# Calculated Debye temperature, formation energy, maximum zone-centre phonon frequency without LO shift and shear modulus of crystals of three elements

The table below lists the Debye temperature, formation energy, maximum zone-centre phonon frequency without LO shift and shear modulus of 15 crystals of three elements. All values were calculated with PET-MAD-S 1.6 in UPET 0.3.1.

```
crystal    structure  elastic Debye temperature (K)  formation energy (eV/atom)  max. phonon at Γ, no LO shift (cm⁻¹)  shear modulus (GPa)
Sc2InF9         Cmmm                         468.17                     -3.7911                                   637                40.04
TaNb5N6           Cm                         712.85                     -1.3370                                   676               213.88
Rb2Pd3Te4       Fddd                         119.44                     -0.7318                                   199                 7.50
Al2AsP            C2                         446.60                     -0.6689                                   436                43.43
Zn3Cd4Te7       Imm2                         180.59                     -0.5754                                   185                16.84
Lu2ScAl9       P-3m1                         428.78                     -0.4466                                   302                57.34
In2AsP            Pm                         252.66                     -0.3752                                   313                26.75
In5AsP4          R3m                         269.14                     -0.3725                                   334                28.51
CaGe6N8         Imm2                         488.23                     -0.3211                                   900                59.67
Ti3Nb2Al3   P6_3/mcm                         432.85                     -0.2957                                   387                55.74
ZrMoSi2         R-3m                         393.38                     -0.2756                                   365                54.27
Nb2WMo          Cmmm                         306.47                     -0.0406                                   203                63.63
SiGe2Sn3          Cm                         250.30                      0.0865                                   359                27.43
Si5PbC6         P3m1                         758.01                      0.1184                                   900               136.72
SiGeSn2         Pmm2                         260.43                      0.1190                                   338                28.54
```

- Looking down the table, one sees that the Debye temperature mostly follows the maximum zone-centre phonon frequency without LO shift: crystals with a higher maximum zone-centre phonon frequency without LO shift usually have a higher Debye temperature.
- The trend does not hold for SiGe2Sn3 and Lu2ScAl9. Although SiGe2Sn3 has the higher maximum zone-centre phonon frequency without LO shift of the two (359 cm⁻¹ against 302 cm⁻¹), its Debye temperature is lower than that of Lu2ScAl9 (250.30 K against 428.78 K).
- In2AsP and Nb2WMo are likewise an exception, since In2AsP has the higher maximum zone-centre phonon frequency without LO shift, 313 cm⁻¹ compared with 203 cm⁻¹, but a Debye temperature that is lower: 252.66 K compared with 306.47 K.
- The highest Debye temperature in the table belongs to Si5PbC6, with 758.01 K, and the lowest Debye temperature to Rb2Pd3Te4, with 119.44 K.